### A table of densities of states near the Fermi level for crystals that contain lutetium

The table below collects the densities of states near the Fermi level for 6 crystals that contain lutetium, computed with r2SCAN+rVV10 in VASP. Just so it's clear where the structures come from, they had been relaxed with PBE beforehand, not with the method used for these values. One column doesn't come from the calculations at all. The mean atomic mass follows directly from each formula.

```json
[
  {"crystal": "LuTiAl2O6 (P4/mmm)", "mean atomic mass (u)": 37.3, "DOS within 0.2 eV of the Fermi level (states/eV per atom)": 0.252},
  {"crystal": "LuFe2B2 (I4/mmm)", "mean atomic mass (u)": 61.7, "DOS within 0.2 eV of the Fermi level (states/eV per atom)": 0.305},
  {"crystal": "Li2LuIn (Heusler)", "mean atomic mass (u)": 75.9, "DOS within 0.2 eV of the Fermi level (states/eV per atom)": 0.194},
  {"crystal": "LuRe2SiC (Cmcm)", "mean atomic mass (u)": 117.5, "DOS within 0.2 eV of the Fermi level (states/eV per atom)": 0.414},
  {"crystal": "LuGaSn (Imma)", "mean atomic mass (u)": 121.1, "DOS within 0.2 eV of the Fermi level (states/eV per atom)": 0.466},
  {"crystal": "LuGaPb (Imma)", "mean atomic mass (u)": 150.6, "DOS within 0.2 eV of the Fermi level (states/eV per atom)": 0.536}
]
```

If we look down the density of states near the Fermi level column, LuGaPb has the highest density of states near the Fermi level, 0.536 states/eV per atom, while Li2LuIn has the lowest density of states near the Fermi level, 0.194 states/eV per atom. There's a trend here: go to a higher mean atomic mass and the density of states near the Fermi level tends to be higher too. Not every pair fits. With 75.9 u, Li2LuIn has a higher mean atomic mass than LuTiAl2O6 (37.3 u), and still its density of states near the Fermi level of 0.194 states/eV per atom is lower than that of LuTiAl2O6, 0.252 states/eV per atom.